## Outward shift of the neighbours and maximum gap near the Fermi level for point defects in crystals that contain sulfur

This section collects outward shift of the neighbours and maximum gap near the Fermi level for 18 point defects in crystals that contain sulfur. All values are my own PBE results from the unnamed code.

| crystal | crystal structure | defect | mean outward shift of neighbours (Å) | max. gap near the Fermi level (eV) |
|---|---|---|---|---|
| Ga2TeS2 | I4_1md | S vacancy, cell of 39 atoms | 0.060 | 1.5 |
| Zn7HgSe2S6 | Cm | S vacancy (site 6 of 6), cell of 31 atoms | -0.056 | 1.4 |
| SnPS3 | Pc | Sn vacancy (9-fold site), cell of 39 atoms | 0.077 | 1.3 |
| Zn2SeS | P-4m2 | Zn-on-Se antisite, cell of 32 atoms | -0.076 | 1.2 |
| Hg3AsSe3SI | P6_3mc | Se-on-Hg antisite, cell of 36 atoms | -0.004 | 1.1 |
| SnSeS | – | Se vacancy, sheet, cell of 35 atoms | 0.321 | 1.0 |
| BaHfS3 | cubic perovskite | Hf vacancy, cell of 39 atoms | 0.018 | 0.9 |
| W2MoSeS5 | – | S vacancy (site 3 of 5), sheet, cell of 26 atoms | -0.013 | 0.9 |
| Rb2MnS2 | Ibam | Mn vacancy, cell of 29 atoms | 0.352 | 0.8 |
| Zn5TeSe3S | Imm2 | Zn vacancy (site 2 of 5), cell of 29 atoms | -0.233 | 0.7 |
| GeSnS4 | – | Ge vacancy, sheet, cell of 23 atoms | -0.152 | 0.7 |
| Pb4TeSeS2 | P2/m | Pb vacancy (next to 3 S, 2 Se and 1 Te), cell of 31 atoms | 0.122 | 0.6 |
| Zn3Hg3Te2Se3S | P31m | Se vacancy, cell of 35 atoms | -0.240 | 0.6 |
| Sc3BiTe3Se2S | – | Te vacancy (next to 3 Sc), sheet, cell of 19 atoms | 0.271 | 0.6 |
| Sn2SeS3 | – | Sn-on-Se antisite, sheet, cell of 36 atoms | 0.155 | 0.6 |
| Tl3AsSe2S | Cm | Se vacancy, cell of 27 atoms | 0.003 | 0.5 |
| WS2 | – | S-on-W antisite, sheet, cell of 36 atoms | 0.065 | 0.5 |
| ZnHg2SeS2 | P3m1 | Se vacancy, cell of 23 atoms | -0.337 | 0.5 |

Of all entries, the Mn vacancy in Rb2MnS2 shows the largest outward shift of the neighbours (0.352 Å) and the Se vacancy in ZnHg2SeS2 the smallest (-0.337 Å). Sorting by maximum gap near the Fermi level does not bring the outward shift of the neighbours into any clear order. Mean outward shift of the neighbours: -0.188 Å for the 5 crystals that contain zinc, 0.098 Å for the rest.